For 6 carbon interstitials in crystals that contain scandium, the density of states near the Fermi level and maximum shift of a host atom given below were computed with VASP at the PBEsol level.

| crystal | crystal structure | defect | DOS within 0.4 eV of the Fermi level (states/eV per atom) | max. shift of a host atom (Å) |
|---|---|---|---|---|
| ScN | rock salt | C interstitial, cell of 33 atoms | 0.13 | 0.57 |
| ScTaB4 | Pmmm | C interstitial, cell of 25 atoms | 0.18 | 0.49 |
| ScBC | P6_3/mmc | C interstitial, cell of 25 atoms | 0.19 | 0.68 |
| Sc4C3N | Pm-3m | C interstitial, cell of 33 atoms | 0.50 | 0.50 |
| ScSn3 | P6_3/mmc | C interstitial, cell of 25 atoms | 0.55 | 0.10 |
| NaMg4Sc | F-43m | C interstitial, cell of 25 atoms | 0.75 | 0.61 |

Within this table, no clear relation between the density of states near the Fermi level and the maximum shift of a host atom is apparent. Among the crystals considered, the C interstitial in NaMg4Sc has the highest density of states near the Fermi level (0.75 states/eV per atom), while the C interstitial in ScN has the lowest (0.13 states/eV per atom).